**Silicon-doped crystals: maximum gap near the Fermi level and distance to the site's neighbours**

The following maximum gap near the Fermi level and distance to the site's neighbours of 11 silicon-doped crystals come from calculations I ran in VASP 6.6.1 with PBEsol.

<table>
<tr><th>crystal</th><th>crystal structure</th><th>defect</th><th>max. gap near the Fermi level (eV)</th><th>mean distance to neighbours (Å)</th></tr>
<tr><td>GaAlSb2</td><td>Pmc2_1</td><td>Si-doped, cell of 32 atoms</td><td>0.2</td><td>2.62</td></tr>
<tr><td>YSc3InN5</td><td>R3m</td><td>Si-doped, cell of 30 atoms</td><td>0.3</td><td>2.52</td></tr>
<tr><td>K2SnAs2S6</td><td>P-3</td><td>Si-doped, cell of 33 atoms</td><td>0.9</td><td>2.06</td></tr>
<tr><td>Al4GaP5</td><td>R3m</td><td>Si-doped, cell of 30 atoms</td><td>1.0</td><td>2.41</td></tr>
<tr><td>B6P5N</td><td>Cm</td><td>Si-doped, cell of 48 atoms</td><td>1.0</td><td>1.85</td></tr>
<tr><td>AlInP2</td><td>P3m1</td><td>Si-doped, cell of 36 atoms</td><td>1.0</td><td>2.49</td></tr>
<tr><td>K2Al2Sb2O7</td><td>P-3m1</td><td>Si-doped, cell of 26 atoms</td><td>1.2</td><td>1.66</td></tr>
<tr><td>GaInO3</td><td>R3c</td><td>Si-doped, cell of 40 atoms</td><td>1.5</td><td>1.84</td></tr>
<tr><td>AlGa3O6</td><td>Cm</td><td>Si-doped, cell of 30 atoms</td><td>2.6</td><td>1.67</td></tr>
<tr><td>AlBN2</td><td>P3m1</td><td>Si-doped, −1% biaxial strain in the (0001) plane, cell of 36 atoms</td><td>2.9</td><td>1.83</td></tr>
<tr><td>BN</td><td>wurtzite</td><td>Si-doped, cell of 48 atoms</td><td>4.5</td><td>1.71</td></tr>
</table>

The maximum gap near the Fermi level ranges from 0.2 eV for Si-doped GaAlSb2 to 4.5 eV for Si-doped BN. As a rule, a larger maximum gap near the Fermi level goes with a smaller distance to the site's neighbours here, with some exceptions. The tendency does not hold for Si-doped AlBN2 and Si-doped K2Al2Sb2O7. Although Si-doped AlBN2 has the larger maximum gap near the Fermi level, 2.9 eV compared with 1.2 eV, its distance to the site's neighbours of 1.83 Å is larger than the 1.66 Å of Si-doped K2Al2Sb2O7. The 3 crystals that contain boron have a mean maximum gap near the Fermi level of 2.8 eV, against 1.1 eV for the others.